**Comparing mean nearest-neighbour distance and surface energy across films that contain nickel**

We use LAMMPS with MEAM to calculate the mean nearest-neighbour distance and surface energy of 12 films that contain nickel. The table shows the results.

\begin{tabular}{lrrrr}
\hline
crystal & crystal structure & film & mean nearest-neighbour distance (Å) & surface energy (J/m²) \\
\hline
MnFeNi2(110) & P4mm & 3.5 Å & 2.42 & 1.9 \\
Fe3CoNi2(010) & C2/m & 7.2 Å & 2.43 & 2.1 \\
Al3Ni2(0001) & P-3m1 & 14.8 Å & 2.44 & 1.2 \\
CoNi4(100) & C2/m & 3.5 Å & 2.45 & 2.0 \\
FeCoNi(100) & C2/m & 6.0 Å & 2.46 & 1.8 \\
FeNi(010) & P4/mmm & 7.2 Å & 2.47 & 2.1 \\
Ni2Pd(10-10) & CdI2 type & 6.9 Å & 2.47 & 1.6 \\
Ni3Pd2(110) & I4/mmm & 7.6 Å & 2.49 & 1.8 \\
NiCu2(010) & Immm & 5.4 Å & 2.50 & 1.5 \\
TiAlNi2(110) & Heusler & 4.1 Å & 2.50 & 1.9 \\
Ni4Pd(001) & C2/m & 15.9 Å & 2.50 & 2.0 \\
NiPt(11-20) & WC type & 8.2 Å & 2.50 & 2.0 \\
\hline
\end{tabular}

Sorting the crystals by mean nearest-neighbour distance does not bring the surface energy into any clear order.